This entry recorded the Fermi velocity, density of states near the Fermi level and lattice parameter a of 8 crystals of space group R-3m that contain carbon. All values were calculated at the HSE06 level with the unnamed code.

| crystal | mean Fermi velocity (×10⁵ m/s) | DOS within 0.2 eV of the Fermi level (states/eV per atom) | a (Å) |
|---|---|---|---|
| V2AlC | 3.21 | 0.650 | 2.8776 |
| TaNbC2 | 8.87 | 0.273 | 3.1470 |
| TaVC2 | 6.46 | 0.288 | 3.0493 |
| TiVC2 | 5.42 | 0.318 | 2.9670 |
| Zr2C | 5.01 | 0.423 | 3.3249 |
| ZrTaC2 | 8.81 | 0.233 | 3.2177 |
| Hf2C | 4.67 | 0.486 | 3.2919 |
| HfTaC2 | 8.94 | 0.231 | 3.2027 |

- No crystal in the table exceeded V2AlC in density of states near the Fermi level, which came to 0.650 states/eV per atom, and none fell below HfTaC2, at 0.231 states/eV per atom.
- The crystals with the higher Fermi velocity generally had the lower density of states near the Fermi level.
- Not every crystal followed this tendency. TaNbC2, with a Fermi velocity of 8.87 ×10⁵ m/s, had a higher Fermi velocity than ZrTaC2 (8.81 ×10⁵ m/s), yet its density of states near the Fermi level of 0.273 states/eV per atom was higher than the 0.233 states/eV per atom of ZrTaC2.
- Taken separately, the 4 crystals that contain tantalum averaged 0.256 states/eV per atom in density of states near the Fermi level, while the others averaged 0.469 states/eV per atom.